**Table of lattice parameter a and maximum atomic spin moment for crystals of space group Pm-3m that contain carbon**

For 13 crystals of space group Pm-3m that contain carbon we calculated the lattice parameter a and maximum atomic spin moment with PBE, using GPAW, and the results are collected in the following table.

```
crystal   a (Å)  max. spin moment of an atom (μB)
Ni3AgC   3.8371                              0.00
CaNi3C   3.9581                              0.12
LiNi3C   3.7582                              0.19
Co3PbC   3.9053                              0.77
Mn3GeC   3.7978                              1.01
Mn3SnC   3.8951                              1.09
AlFe3C   3.7676                              1.13
Mn3AlC   3.8089                              1.32
Mn3GaC   3.8175                              1.39
ZnFe3C   3.7843                              1.46
Mn3InC   3.9442                              1.99
Mn3ZnC   3.8747                              2.33
Fe4C     3.7809                              3.03
```

In this table the lattice parameter a and the maximum atomic spin moment are not related in any clear way. ZnFe3C and Fe4C have nearly the same lattice parameter a (3.7843 Å and 3.7809 Å) but clearly different maximum atomic spin moments: 1.46 μB and 3.03 μB.